Table of formation energy and density of states near the Fermi level: crystals of space group P4/nmm that contain lead

The table gives formation energy and density of states near the Fermi level for 8 crystals of space group P4/nmm that contain lead, calculated with PBEsol in GPAW.

| crystal | formation energy (eV/atom) | DOS within 0.2 eV of the Fermi level (states/eV per atom) |
|---|---|---|
| ZrAuPb2 | -0.19 | 0.579 |
| NaPbAs | -0.10 | 0.365 |
| ZrPdPb2 | -0.32 | 0.478 |
| CaTa2Pb2 | 0.60 | 1.390 |
| SrMnPb2 | -0.03 | 0.715 |
| CaZr2Pb2 | 0.03 | 1.264 |
| LiZrPb2 | -0.20 | 0.539 |
| CaHf2Pb2 | 0.17 | 1.115 |

The lowest formation energy is that of ZrPdPb2, -0.32 eV/atom. The highest is that of CaTa2Pb2, 0.60 eV/atom. The formation energy and the density of states near the Fermi level broadly rise together in this table. NaPbAs goes against this. Its formation energy is higher than that of LiZrPb2 (-0.10 eV/atom against -0.20 eV/atom), yet its density of states near the Fermi level is lower (0.365 states/eV per atom against 0.539 states/eV per atom). Among the crystals, the 3 that contain calcium average 0.27 eV/atom in formation energy. The others average -0.17 eV/atom.